Calculated values of work function and density of states near the Fermi level for films that contain silicon

Calculations with PBE in CP2K yield the work function and density of states near the Fermi level for 10 films that contain silicon. These values make up the table. The structures used here come from an earlier relaxation with PBEsol.

```
crystal	crystal structure	film	work function (eV)	DOS within 0.2 eV of the Fermi level (states/eV per atom)
ZrTiSi2(010)	Pmn2_1	13.4 Å	2.561	0.5
TiSi(010)	Cmmm	8.2 Å	3.615	0.8
Ta2W3Si10(110)	–	11 Å, Ta at the surface	3.927	0.5
HfTaSi2(11-20)	R-3m	7.3 Å	4.523	0.5
WSiC2(11-20)	P3m1	9.3 Å	4.572	0.3
NbSiAs(100)	P4/nmm	6.9 Å	4.597	0.6
CoNiSiGe(110)	Pmm2	8.9 Å	4.752	0.7
Pt2SiGe(100)	Pmma	9.8 Å	4.810	0.2
NiPtSi2(010)	Pmc2_1	11.6 Å	4.811	0.5
Ni2Si(010)	Pnma	5.6 Å	5.011	0.6
```

The density of states near the Fermi level and the work function show no clear relation in this table.